The table holds calculated electron affinity, band gap, mean nearest-neighbour distance and surface energy for 11 films with (110) faces. All runs used PBE in GPAW 26.7.0.

```
crystal       crystal structure    film  electron affinity (eV)  band gap (eV)  mean nearest-neighbour distance (Å)  surface energy (J/m²)
Na2ClF(110)              P4/mmm   5.3 Å                    1.81          5.115                                2.436                    0.1
CaSe(110)             rock salt   4.2 Å                    2.43          2.519                                2.791                    0.6
Na2S(110)          antifluorite   9.3 Å                    2.29          2.269                                2.772                    0.4
BaSe(110)             rock salt   9.4 Å                    2.01          1.959                                3.175                    0.6
AlCuTe2(110)              I-42d   4.3 Å                    3.62          1.879                                2.558                    0.3
SrTe(110)             rock salt   9.5 Å                    2.46          1.824                                3.246                    0.5
ZnTe(110)           zinc blende  13.1 Å                    3.62          1.564                                2.633                    0.2
MgSe(110)             rock salt  11.7 Å                    3.82          1.196                                2.628                    0.7
Si3GeC2(110)             C222_1   9.1 Å                    4.14          0.485                                2.022                    1.2
GaSb(110)           zinc blende  13.2 Å                    4.09          0.418                                2.678                    0.5
BSb(110)            zinc blende   9.3 Å                    4.56          0.148                                2.243                    1.2
```

The band gap is largest for Na2ClF(110) and smallest for BSb(110), at 5.115 eV and 0.148 eV respectively. On the whole, a larger band gap mostly comes with a smaller electron affinity here. Compare CaSe(110) with BaSe(110): CaSe(110) has the larger band gap (2.519 eV versus 1.959 eV), but an electron affinity (2.43 eV) that is larger than that of BaSe(110) (2.01 eV).